Calculations with r2SCAN+D4 in the unnamed code provide the electron affinity, band gap and ionisation energy of 7 films with (11-20) faces, which are set out in the table below. The geometries were not relaxed anew here, but taken from an earlier relaxation with PBE.

| crystal | crystal structure | film | electron affinity (eV) | band gap (eV) | ionisation energy (eV) |
|---|---|---|---|---|---|
| InCuO2(11-20) | P6_3/mmc | 8.4 Å | 4.2 | 0.4 | 4.6 |
| Mg3ZnO4(11-20) | R-3m | 4.5 Å | 3.4 | 1.1 | 4.5 |
| GaInAs2(11-20) | P3m1 | 10.5 Å | 4.1 | 1.1 | 5.2 |
| Ga5As2P3(11-20) | R3m | 7.9 Å | 4.0 | 1.5 | 5.5 |
| Al2PN(11-20) | P3m1 | 8.7 Å | 3.7 | 1.5 | 5.3 |
| CdHgTeS(11-20) | P3m1 | 6.7 Å | 4.2 | 1.6 | 5.8 |
| MgHgTeSe(11-20) | R3m | 9.0 Å | 4.0 | 1.8 | 5.8 |

Within this set, MgHgTeSe(11-20) has the largest band gap, at 1.8 eV, whereas InCuO2(11-20) has the smallest band gap, at 0.4 eV. On the whole, crystals with a higher ionisation energy also tend to have a larger band gap, although the tendency is not without exceptions. An exception can be seen in InCuO2(11-20) compared with Mg3ZnO4(11-20), since InCuO2(11-20) has a higher ionisation energy (4.6 eV as opposed to 4.5 eV) but a smaller band gap (0.4 eV as opposed to 1.1 eV).